Values of maximum zone-centre phonon frequency without LO shift and minimum optical phonon frequency for 12 crystals that contain phosphorus are given below. They were computed with UPET using PET-OMat-S.

```
crystal,"max. phonon at Γ, no LO shift (cm⁻¹)",min. optical phonon at Γ (cm⁻¹)
LiMgP (P-62m),450.07,114
AlIn3P4 (Cm),383.35,55
GaAlP2 (Pmc2_1),423.85,73
BPC2 (P222_1),1002.58,381
Cd2Ge2AsP3 (C2),354.64,56
GaSbAsP (Pmm2),289.91,63
TaNb5P6 (Amm2),402.39,109
AlP (NiAs type),396.06,165
GePN3 (Amm2),1072.09,-32
In4Sb2AsP (P1),278.69,32
ZnRuP2 (R3m),397.91,52
Be3BiP (Pmm2),474.71,-54
```

Minimum optical phonon frequency ranges from -54 cm⁻¹ for Be3BiP to 381 cm⁻¹ for BPC2. The values of maximum zone-centre phonon frequency without LO shift give no clear indication of minimum optical phonon frequency here. In the phonon tables, imaginary frequencies are listed as negative numbers. Any such entry indicates that the structure is not stable in this form.